## Table of change in volume per atom, density of states near the Fermi level and distance to the site's neighbours for point defects in crystals that contain titanium

Below you find the change in volume per atom, density of states near the Fermi level and distance to the site's neighbours of 12 point defects in crystals that contain titanium. None of these values were measured. They were calculated with PBE in the unnamed plane-wave code.

| crystal | crystal structure | defect | change in volume (%) | DOS within 0.4 eV of the Fermi level (states/eV per atom) | mean distance to neighbours (Å) |
|---|---|---|---|---|---|
| Hf2TiVN4 | P2/m | Sn-doped, cell of 32 atoms | 2.518 | 0.4 | 2.214 |
| Ti2TaVSi4 | Pmm2 | Zr-doped, cell of 32 atoms | 2.312 | 0.6 | 2.880 |
| YZr2Ti | P3m1 | 16.7% Lu | 1.798 | 1.3 | 3.212 |
| Ti3Pd5 | P4/mmm | In-doped, cell of 32 atoms | 1.200 | 0.8 | 2.827 |
| TiAl4W | Amm2 | 16.7% Hf | 1.012 | 0.6 | 2.865 |
| ScTi3N4 | R-3m | 8.33% Nb | 0.846 | 0.4 | 2.175 |
| TiTaSi4 | C2/m | Ge-doped, cell of 36 atoms | 0.510 | 0.4 | 2.644 |
| Hf3Ti2N5 | C2/m | C-doped, cell of 30 atoms | 0.471 | 0.4 | 2.183 |
| ZrTiN2 | R-3m | O-doped, cell of 32 atoms | 0.202 | 0.4 | 2.293 |
| TiPt | Pmma | Zn-doped, cell of 32 atoms | −0.024 | 1.0 | 2.825 |
| HfTiSi2 | P2_1/m | V-doped, cell of 32 atoms | −1.528 | 0.4 | 2.631 |
| Zr2HfTiSi4 | Pm | Mo-doped, cell of 32 atoms | −1.541 | 0.4 | 2.660 |

The distance to the site's neighbours is largest for YZr2Ti with 16.7% Lu. Its value is 3.212 Å. The distance to the site's neighbours is smallest for ScTi3N4 with 8.33% Nb. Its value is 2.175 Å. The distance to the site's neighbours and the density of states near the Fermi level tend to move together. Where the distance to the site's neighbours is larger, the density of states near the Fermi level is usually higher too. A few crystals may not follow this. Here is one exception. The distance to the site's neighbours of Zr-doped Ti2TaVSi4 is 2.880 Å, and that of Zn-doped TiPt is 2.825 Å. So Zr-doped Ti2TaVSi4 has the larger distance to the site's neighbours. But the density of states near the Fermi level of Zr-doped Ti2TaVSi4 is lower: 0.6 states/eV per atom, compared with 1.0 states/eV per atom for Zn-doped TiPt. A similar distance to the site's neighbours does not mean a similar density of states near the Fermi level. TiAl4W with 16.7% Hf has 2.865 Å and Zn-doped TiPt has 2.825 Å. Yet their density of states near the Fermi level values are 0.6 states/eV per atom and 1.0 states/eV per atom.